### Density of states near the Fermi level and distance to the site's neighbours of point defects in crystals that contain nickel

The table lists 16 point defects in crystals that contain nickel together with their density of states near the Fermi level and distance to the site's neighbours, as calculated with PBEsol in VASP.

| crystal | crystal structure | defect | DOS within 0.4 eV of the Fermi level (states/eV per atom) | mean distance to neighbours (Å) |
|---|---|---|---|---|
| Al3NiRu2 | Cmmm | 12.5% Au, +0.75% biaxial strain in the (001) plane | 0.26 | 2.764 |
| NiSi2 | fluorite | Ge-doped, cell of 24 atoms | 0.29 | 2.382 |
| TiNiSi4 | P4/mmm | Co-doped, cell of 24 atoms | 0.35 | 2.315 |
| Al4Co2NiIr | Pmmm | 12.5% Cu | 0.43 | 2.475 |
| ScNi2Sb | Heusler | Si-doped, cell of 32 atoms | 0.49 | 2.452 |
| BaNiS2 | P4/nmm | 25% Fe | 0.52 | 2.279 |
| TiBeNi2 | P4/mmm | 12.5% W | 0.63 | 2.600 |
| ZrCoNiSi2 | I-4m2 | Ta-doped, cell of 25 atoms | 0.66 | 2.936 |
| NiS | NiAs type | 8.33% P, −1.5% biaxial strain in the (0001) plane | 0.67 | 2.265 |
| TlNi2Se2 | I4/mmm | Br-doped, cell of 25 atoms | 0.71 | 3.238 |
| Hf4Ni7Ge6 | Im-3m | 7.14% Pd | 0.72 | 2.537 |
| MnFe2Ni9 | Cmmm | 5.56% Ag | 0.83 | 2.556 |
| FeNi3 | P4/mmm | 12.5% Ga, +2.4% biaxial strain in the (001) plane | 0.87 | 2.512 |
| FeNiPdPt | Pmmm | 25% Co | 0.87 | 2.579 |
| Fe2Ni | I4/mmm | 10% Co | 0.90 | 2.483 |
| LaFeNi4 | P-6m2 | 4.17% Co | 1.09 | 2.423 |

Put side by side, the distance to the site's neighbours and density of states near the Fermi level values show no clear pattern.